### Table: surface energy and band gap for films with (110) faces

Each row of the table is one of 10 films with (110) faces. The surface energy and band gap are given for each. The calculations used r2SCAN and were run in GPAW.

| crystal | crystal structure | film | surface energy (J/m²) | band gap (eV) |
|---|---|---|---|---|
| Pb2SeS(110) | P4/mmm | 12.0 Å | 0.2 | 1.50 |
| HgSe(110) | zinc blende | 13.0 Å | 0.2 | 0.57 |
| PbTe(110) | rock salt | 13.7 Å | 0.3 | 1.08 |
| SnSe(110) | rock salt | 18.9 Å | 0.3 | 0.00 |
| MgTe2(110) | Pa-3 | 5.0 Å | 0.4 | 1.30 |
| Li(110) | bcc | 12.1 Å | 0.5 | 0.00 |
| BiVO4(110) | I4_1/amd | 7.7 Å | 0.6 | 2.40 |
| ScS(110) | rock salt | 3.6 Å | 1.1 | 0.00 |
| CuAg(110) | P4/nmm | 4.0 Å | 1.2 | 0.00 |
| Si2N2O(110) | Cmc2_1 | 9.4 Å | 2.0 | 4.28 |

Look at the 3 crystals that contain selenium. On average their surface energy is 0.2 J/m². For all the others it is 0.9 J/m². Now compare surface energy and band gap. In this table there is no clear relation between them.